Below are 14 crystals that contain silver with their minimum optical phonon frequency and maximum zone-centre phonon frequency without LO shift, as calculated using SIESTA 5.4.2 with PBE. Mean atomic mass in the table comes from the chemical formula, not from the calculations.

| crystal | structure | min. optical phonon at Γ (cm⁻¹) | mean atomic mass (u) | max. phonon at Γ, no LO shift (cm⁻¹) |
|---|---|---|---|---|
| LiAgSi2B2 | P-3m1 | -62.7 | 32.1 | 796.6 |
| RhAgO2 | R-3m | 79.6 | 60.7 | 579.8 |
| LiAgO | P4/mmm | 72.3 | 43.6 | 536.4 |
| Ag2O | Pn-3m | 50.3 | 77.2 | 515.6 |
| LaAl3Ag2 | P6/mmm | 84.6 | 72.6 | 367.6 |
| BaAg2O2 | P-3m1 | 51.7 | 77.0 | 330.7 |
| AlCoAg | I4mm | 131.9 | 64.6 | 312.6 |
| Al3Ag | P4/mmm | 69.7 | 47.2 | 294.4 |
| AlAgRhRu | F-43m | 148.9 | 84.7 | 265.5 |
| Cu2AgPt | P4/mmm | 31.2 | 107.5 | 230.6 |
| AgAs2 | I4/mcm | -38.0 | 85.9 | 214.6 |
| CdAg2Sn | P3m1 | 30.8 | 111.7 | 152.2 |
| InAg3 | Cu3Au type | 91.3 | 109.6 | 149.8 |
| Ag3Sb | Cu3Au type | 77.4 | 111.3 | 138.0 |

Where mean atomic mass is higher, maximum zone-centre phonon frequency without LO shift is usually lower. Compare Ag2O with Al3Ag. The mean atomic mass of Ag2O is higher (77.2 u against 47.2 u), yet its maximum zone-centre phonon frequency without LO shift (515.6 cm⁻¹) is higher than that of Al3Ag (294.4 cm⁻¹). Of all entries, LiAgSi2B2 has the highest maximum zone-centre phonon frequency without LO shift at 796.6 cm⁻¹, while Ag3Sb has the lowest at 138.0 cm⁻¹. Splitting the table, the 4 crystals that contain oxygen average 490.6 cm⁻¹ in maximum zone-centre phonon frequency without LO shift, while the remaining ones average 292.2 cm⁻¹. Reading the table: phonon frequencies listed as negative are imaginary frequencies. Where one appears, the structure is not stable in this form.